Films with (001) faces that contain sulfur: minimum direct gap and ionisation energy

Listed below are 6 films with (001) faces that contain sulfur together with their minimum direct gap and ionisation energy, as calculated in VASP 6.6.1 at the HSE06 level. Before these calculations, the structures were relaxed using r2SCAN, which is not the method used for the values here.

```
crystal       crystal structure    film  minimum direct gap (eV)  ionisation energy (eV)
Pb3Se2S(001)               Immm  12.8 Å                     1.50                    5.03
PbS(001)              rock salt  14.9 Å                     1.37                    4.65
RuS2(001)                  Pa-3  11.2 Å                     2.13                    5.74
Cd3Se2S(001)               Immm  11.8 Å                     0.55                    5.49
Cu2S(001)              P4_32_12   5.2 Å                     2.98                    5.29
GaInS3(001)                C2/m  14.0 Å                     0.78                    6.23
```

In this table there is no clear relation between the ionisation energy and the minimum direct gap. For the minimum direct gap, the extremes are Cu2S(001) (2.98 eV) and Cd3Se2S(001) (0.55 eV), the former being the largest and the latter the smallest.